### Effective hole mass, effective electron mass and minimum direct gap of crystals of four elements

Below are 8 crystals of four elements with their effective hole mass, effective electron mass and minimum direct gap. The values come from r2SCAN calculations run in VASP. The crystal structures were relaxed beforehand with PBE. The mean atomic mass is not a calculated result. It follows from the chemical formula.

| crystal | hole mass (mₑ) | mean atomic mass (u) | electron mass (mₑ) | minimum direct gap (eV) |
|---|---|---|---|---|
| SiGeSn2O8 (Pmmm) | 1.554 | 38.84 | 0.235 | 1.75 |
| Al2InP2N (I-4m2) | 0.259 | 40.79 | 0.118 | 0.65 |
| LuInSi2O7 (C2) | 2.886 | 41.63 | 0.446 | 3.97 |
| HfTi2Ge3O9 (P4mm) | 0.803 | 42.41 | 0.656 | 2.73 |
| LaYCdO4 (I4mm) | 1.200 | 57.75 | 0.674 | 2.49 |
| BaSrHf2O6 (Fm-3m) | 1.253 | 67.79 | 0.492 | 4.15 |
| Ge3PbSe3S (R3m) | 0.180 | 86.76 | 0.295 | 0.57 |
| Cd4Te2SeS (Pm) | 0.239 | 101.98 | 0.099 | 0.55 |

Where the minimum direct gap is larger, the effective hole mass is mostly larger too. Compare HfTi2Ge3O9 with SiGeSn2O8. With 2.73 eV against 1.75 eV, HfTi2Ge3O9 has the larger minimum direct gap. Its effective hole mass, however, is smaller, at 0.803 mₑ against 1.554 mₑ.